### Calculated volumes per atom of crystals of space group P4/mbm

The volumes per atom given here for 12 crystals of space group P4/mbm were obtained by calculation, with SevenNet-l3i5 as the method and SevenNet 0.13.0 as the code. No calculation is needed for the mean atomic mass, since it follows from the formula alone.

| crystal | mean atomic mass (u) | volume per atom (Å³) |
|---|---|---|
| V3B2 | 34.89 | 9.90 |
| LiTaO3 | 47.18 | 11.65 |
| LiNbO3 | 29.57 | 11.85 |
| Sr2ZrSnO6 | 48.12 | 14.09 |
| SrZrO3 | 45.37 | 14.43 |
| Sc2Ni2Sn | 65.20 | 17.12 |
| Zr2InNi2 | 82.93 | 17.46 |
| Ge2Sn3 | 100.28 | 24.58 |
| PbSeS | 106.08 | 26.10 |
| Ca3Ag2 | 67.19 | 29.47 |
| Ca3Hg2 | 104.28 | 30.91 |
| Ca3In2 | 69.97 | 32.08 |

Looking at the volume per atom column, Ca3In2 stands at the top with 32.08 Å³, whereas V3B2, at 9.90 Å³, has the smallest volume per atom of the table. For most pairs of crystals in the table, the one whose mean atomic mass is higher also has the larger volume per atom. The tendency does not hold for PbSeS and Ca3In2. Here the crystal with the higher mean atomic mass is PbSeS (106.08 u against 69.97 u), but the volume per atom of PbSeS (26.10 Å³) is smaller than that of Ca3In2 (32.08 Å³). A mean volume per atom of 30.82 Å³ is found for the 3 crystals that contain calcium, and one of 16.35 Å³ for the remaining crystals.